The table lists the distance to the site's neighbours and substitution energy of 16 iodine-doped crystals that contain sulfur, all calculated with PBE+D3(BJ) in VASP 6.6.1.

| crystal | crystal structure | defect | mean distance to neighbours (Å) | substitution energy (eV) |
|---|---|---|---|---|
| W3MoSe5S3 | P3m1 | I-doped, cell of 36 atoms | 2.79 | 1.8 |
| WMoSe3S | P3m1 | I-doped, cell of 24 atoms | 2.78 | 1.8 |
| ReMo3S8 | Pmm2 | I-doped, cell of 24 atoms | 2.96 | 1.5 |
| Ga3InSe2S2 | P3m1 | I-doped, cell of 32 atoms | 2.96 | 1.4 |
| ReSnS4 | P-6m2 | I-doped, cell of 24 atoms | 2.79 | 1.2 |
| TiMoS4 | P-6m2 | I-doped, cell of 24 atoms | 2.74 | 1.1 |
| PtSeS | P3m1 | I-doped, cell of 27 atoms | 2.69 | 1.0 |
| TaWSe2S2 | P3m1 | I-doped, cell of 24 atoms | 2.75 | 1.0 |
| PtSnS4 | P-3m1 | I-doped, cell of 24 atoms | 2.72 | 0.9 |
| Mo2TeSeS2 | P3m1 | I-doped, cell of 24 atoms | 2.76 | 0.8 |
| Hf2Te2SeS | P3m1 | I-doped, cell of 24 atoms | 2.98 | 0.6 |
| TaMoSe2S2 | P3m1 | I-doped, cell of 24 atoms | 2.81 | 0.5 |
| HfSn3Se6S2 | P3m1 | I-doped, cell of 36 atoms | 3.00 | 0.1 |
| TaMoTe2S2 | P-6m2 | I-doped, cell of 24 atoms | 2.78 | −0.3 |
| NbSeS | P-6m2 | I-doped, cell of 24 atoms | 2.82 | −0.3 |
| ZrSeS | P-6m2 | I-doped, cell of 24 atoms | 2.96 | −0.4 |

At 3.00 Å, the distance to the site's neighbours of I-doped HfSn3Se6S2 is the largest in the set. That of I-doped PtSeS, 2.69 Å, is the smallest. No clear link between the substitution energy and the distance to the site's neighbours appears among these crystals.

For the defects, which are neutral, the energies assume that atoms are exchanged with the pure elements.